## Mean nearest-neighbour distance, maximum zone-centre phonon frequency without LO shift and electron mean free path at 300 K of crystals that contain hafnium

For 10 crystals that contain hafnium, the mean nearest-neighbour distance, maximum zone-centre phonon frequency without LO shift and electron mean free path at 300 K were calculated with r2SCAN using the unnamed code and are given below.

```
crystal             mean nearest-neighbour distance (Å)  max. phonon at Γ, no LO shift (cm⁻¹)  electron mean free path at 300 K (nm)
HfB2 (P6/mmm)                                    2.0441                                   814                                   45.9
HfVB2 (P4/mmm)                                   2.2730                                   725                                    9.8
ZrHfC2 (P4/mmm)                                  2.3380                                   567                                   23.2
HfTiCO (P4/mmm)                                  2.2058                                   561                                    3.8
ZrHfCN (P4/mmm)                                  2.3040                                   542                                    8.9
Zr2HfN3 (P-3m1)                                  2.2661                                   519                                    4.5
HfNbGe2 (P4/mmm)                                 2.6607                                   251                                    2.8
HfRu2Ge (P4/mmm)                                 2.6807                                   237                                   14.2
HfRh3 (Cu3Au type)                               2.7686                                   208                                    7.9
HfRu (CsCl type)                                 2.7986                                   170                                   52.2
```

Among the crystals listed, HfRu has the longest electron mean free path at 300 K, at 52.2 nm, and HfNbGe2 the shortest, at 2.8 nm. No consistent connection is found here between electron mean free path at 300 K and mean nearest-neighbour distance.